The table below gives the density and volume per atom of 15 crystals that contain caesium, as calculated with PBE in VASP. No calculation was needed for the mean atomic mass, since it follows from the formula.

```
crystal              density (g/cm³)  mean atomic mass (u)  volume per atom (Å³)
CsAl3 (Cu3Au type)              3.19                 53.46                 27.79
CsSi3 (P-3m1)                   3.31                 54.29                 27.20
CsP2 (P4/mmm)                   4.16                 64.95                 25.93
Cs3Li4Cd (Pm-3m)                2.34                 67.36                 47.84
CsGaCl2 (P-3m1)                 3.20                 68.38                 35.53
Cs3LuO3 (Pm-3m)                 5.91                 88.81                 24.96
Cs2Cu (cubic Laves)             2.59                109.79                 70.32
Cs3Sc (Im-3m)                   2.41                110.92                 76.43
Cs3Sc2Hf (P6/mmm)               4.41                111.19                 41.90
CsPbSe3 (P6_3/mmc)              5.93                115.40                 32.31
CsHoCu (P4/mmm)                 5.36                120.46                 37.30
CsI2 (I4/mmm)                   3.98                128.90                 53.72
Cs4In (P-43m)                   2.20                129.29                 97.63
Cs3Pr (P6/mmm)                  3.09                134.91                 72.42
CsRe2 (fluorite)               13.25                168.44                 21.11
```

A tendency can be seen for the density to be lower where the volume per atom is larger. This does not hold for Cs3Sc2Hf and CsAl3. The volume per atom of Cs3Sc2Hf is larger (41.90 Å³ against 27.79 Å³), but its density is higher, at 4.41 g/cm³ against 3.19 g/cm³. For Cs3Sc2Hf a mean atomic mass of 111.19 u is found, compared with 53.46 u for CsAl3. Density being the mean atomic mass over the volume per atom, this heavier mass accounts for Cs3Sc2Hf being denser than CsAl3 despite its larger volume per atom. The density ranges from 2.20 g/cm³ for Cs4In to 13.25 g/cm³ for CsRe2.